Calculations with the unnamed plane-wave code at the PBEsol level supply the maximum atomic spin moment and gap between filled and empty levels of the 9 point defects in crystals that contain magnesium assembled in the table.

| crystal | crystal structure | defect | max. spin moment of an atom (μB) | gap between filled and empty levels (eV) |
|---|---|---|---|---|
| MgS | rock salt | Sb-doped, cell of 54 atoms | 0.243 | 0.00 |
| Mg3Al2N4 | C2/c | Al vacancy, cell of 35 atoms | 0.284 | 0.00 |
| MgCN2 | R-3m | far pair of Ge dopants, cell of 64 atoms | 0.086 | 0.12 |
| Mg2TiGeO6 | R3 | Mg vacancy (site 2 of 2), cell of 39 atoms | 0.196 | 0.00 |
| MgCoGeO4 | Imma | Ge vacancy, cell of 27 atoms | 2.597 | 0.13 |
| MgSiO3 | C2/c | 12.5% Sb | 0.202 | 0.27 |
| MgF2 | rutile | S-doped, cell of 24 atoms | 0.516 | 0.78 |
| MgPSe3 | – | Bi-doped, sheet, cell of 40 atoms | 0.229 | 0.32 |
| MgZnO2 | P3m1 | 2.78% N | 0.440 | 0.00 |

The maximum atomic spin moment spans the range from 0.086 μB for MgCN2 (far pair of Ge dopants) to 2.597 μB for the Ge vacancy in MgCoGeO4. The gaps between filled and empty levels do not follow the maximum atomic spin moments in any recognisable way across these crystals.